The calculations cover 13 crystals of four elements. They were run with PBE in VASP. The table collects the resulting density, net spin moment per atom, density of states near the Fermi level and mean nearest-neighbour distance.

| crystal | structure | density (g/cm³) | net moment per atom (μB) | DOS within 0.2 eV of the Fermi level (states/eV per atom) | mean nearest-neighbour distance (Å) |
|---|---|---|---|---|---|
| Nb4CrCN4 | R3m | 7.757 | 0.218 | 0.427 | 2.165 |
| K2FeCuH6 | P4/mmm | 2.989 | 0.169 | 0.452 | 1.873 |
| CuHgC2O6 | R-3 | 5.685 | 0.100 | 0.457 | 1.493 |
| Ba2CaOsO6 | Fm-3m | 6.637 | 0.196 | 0.481 | 2.185 |
| LiFePd2O4 | C2/m | 6.618 | 0.292 | 0.490 | 1.906 |
| EuBi2ClO4 | P4/mmm | 7.865 | 0.750 | 0.526 | 2.427 |
| LaVBN | P4/nmm | 6.253 | 0.124 | 0.703 | 1.974 |
| Mn6AlBSb | P-6 | 7.159 | 1.180 | 0.986 | 2.297 |
| AlFeNiPt | F-43m | 10.515 | 0.829 | 0.997 | 2.584 |
| AlCoNiPt | Pmmm | 11.101 | 0.455 | 1.030 | 2.594 |
| MnFeNiPt | Pmmm | 11.551 | 1.787 | 1.072 | 2.630 |
| GaNiPtRe | F-43m | 14.767 | 0.245 | 1.126 | 2.650 |
| TmMn2B2C | I4/mmm | 7.461 | 1.045 | 1.535 | 1.886 |

The net spin moment per atom is largest for MnFeNiPt (1.787 μB). It is smallest for CuHgC2O6 (0.100 μB). A higher density of states near the Fermi level usually means a larger net spin moment per atom in this table. The link is a tendency, not an exact one. GaNiPtRe and Mn6AlBSb do not fit the tendency. GaNiPtRe has a higher density of states near the Fermi level (1.126 states/eV per atom, against 0.986 states/eV per atom for Mn6AlBSb). Its net spin moment per atom is smaller all the same (0.245 μB, against 1.180 μB).